# The density and volume per atom of crystals of three elements

The table below gives the density and volume per atom of 15 crystals of three elements. All values come from r2SCAN+rVV10 calculations carried out in VASP.

<table>
<tr><th>crystal</th><th>structure</th><th>density (g/cm³)</th><th>volume per atom (Å³)</th></tr>
<tr><td>NaAlSi</td><td>P4/nmm</td><td>2.13</td><td>20.3</td></tr>
<tr><td>TiNbAl2</td><td>P4/mmm</td><td>4.97</td><td>16.3</td></tr>
<tr><td>TiTaTe4</td><td>P-3m1</td><td>7.44</td><td>27.5</td></tr>
<tr><td>SnSb2Te4</td><td>R-3m</td><td>6.33</td><td>32.7</td></tr>
<tr><td>GePb3Se4</td><td>R-3m</td><td>6.99</td><td>30.0</td></tr>
<tr><td>TiNbAl2</td><td>Heusler</td><td>4.97</td><td>16.3</td></tr>
<tr><td>TiMoTe4</td><td>P-6m2</td><td>6.75</td><td>26.8</td></tr>
<tr><td>Ge2CO2</td><td>I-4m2</td><td>5.32</td><td>11.8</td></tr>
<tr><td>CrSiSe3</td><td>R-3</td><td>4.77</td><td>22.1</td></tr>
<tr><td>LiGaTe2</td><td>P3m1</td><td>5.18</td><td>26.6</td></tr>
<tr><td>TaW3Te8</td><td>Imm2</td><td>9.30</td><td>26.1</td></tr>
<tr><td>In4GeTe7</td><td>P-3m1</td><td>6.44</td><td>30.6</td></tr>
<tr><td>K4TiO4</td><td>P-1</td><td>2.66</td><td>18.6</td></tr>
<tr><td>NaSn2As2</td><td>R-3m</td><td>5.36</td><td>25.4</td></tr>
<tr><td>Ti3SnS8</td><td>P-3m1</td><td>3.54</td><td>20.3</td></tr>
</table>

Among these crystals, TaW3Te8 has the highest density, 9.30 g/cm³, and NaAlSi the lowest, 2.13 g/cm³. As a rule, though not without exception, the crystals with the larger volume per atom also show the higher density.

One exception concerns SnSb2Te4 and TaW3Te8: SnSb2Te4 has the larger volume per atom, 32.7 Å³ compared with 26.1 Å³, but its density, 6.33 g/cm³, is lower than the 9.30 g/cm³ of TaW3Te8. A simple relation connects density with composition and structure. The mean atomic mass in u, divided by the volume per atom in Å³, gives the density once the result is multiplied by 1.6605 to convert it to g/cm³.